# Crystals of space group I2_12_12_1 that contain tellurium: calculated density, lattice parameter b and lattice parameter a

The density, lattice parameter b and lattice parameter a in this table belong to 6 crystals of space group I2_12_12_1 that contain tellurium and result from calculations with r2SCAN in the unnamed plane-wave code.

```
crystal      density (g/cm³)  b (Å)  a (Å)
AlAgTeSe                 5.1   6.31  6.112
Al3AgAsPTe2              4.4   5.79  5.789
GaAuTeSe                 7.2   6.17  6.073
Zn2HgTe3                 7.1   7.53  4.448
ZnHg2Te3                 7.9   7.87  4.449
GaCuTeSe                 5.8   5.84  5.819
```

ZnHg2Te3 has the largest lattice parameter b in the table, 7.87 Å, and Al3AgAsPTe2 has the smallest, 5.79 Å. As the density rises, the lattice parameter b tends to rise too.

GaAuTeSe does not fit this tendency: its density is higher than that of AlAgTeSe (7.2 g/cm³ against 5.1 g/cm³), yet its lattice parameter b is smaller, 6.17 Å against 6.31 Å. Averaged over the 3 crystals that contain selenium, the lattice parameter b comes to 6.11 Å. The other crystals give a mean of 7.06 Å.